The table lists the density of states near the Fermi level, outward shift of the neighbours and defect formation energy of 7 point defects in crystals that contain ruthenium, calculated with r2SCAN in VASP.

| crystal | crystal structure | defect | DOS within 0.4 eV of the Fermi level (states/eV per atom) | mean outward shift of neighbours (Å) | defect formation energy (eV) |
|---|---|---|---|---|---|
| Sr2ZrRuO6 | I4/m | O vacancy (6-fold site), cell of 29 atoms | 0.242 | −0.07 | 5.1 |
| IrRu5 | R32 | Ir vacancy, cell of 23 atoms | 0.895 | −0.03 | 3.1 |
| RuWO4 | Cmmm | Ru-on-W antisite, cell of 24 atoms | 0.451 | 0.05 | 2.4 |
| Al8Cu3Ru | C222 | Cu vacancy (site 3 of 3), cell of 35 atoms | 0.391 | −0.04 | 1.3 |
| Ir2RuWO8 | Cmm2 | Ir vacancy (site 2 of 2), cell of 23 atoms | 0.427 | 0.14 | 1.2 |
| Ir2RuSi6 | P-3m1 | Ru-on-Si antisite (next to 4 Ir), cell of 36 atoms | 0.402 | 0.04 | 1.0 |
| MgRuN2 | R3m | N vacancy (next to 1 Mg and 3 Ru), cell of 27 atoms | 0.435 | 0.33 | 0.7 |

The largest outward shift of the neighbours in the table is found for the N vacancy in MgRuN2 (0.33 Å), the smallest for the O vacancy in Sr2ZrRuO6 (−0.07 Å). The defect formation energy and the outward shift of the neighbours largely run in opposite directions: the larger the outward shift of the neighbours, the lower the defect formation energy in most cases. One deviation is found for the Ir vacancy in IrRu5 and the Cu vacancy in Al8Cu3Ru. The outward shift of the neighbours is −0.03 Å for the Ir vacancy in IrRu5 and −0.04 Å for the Cu vacancy in Al8Cu3Ru, while the defect formation energy is 3.1 eV and 1.3 eV, so the defect formation energy of the Ir vacancy in IrRu5 is higher despite its larger outward shift of the neighbours. All defects are treated as neutral. Their energies refer to atoms exchanged with the pure elements.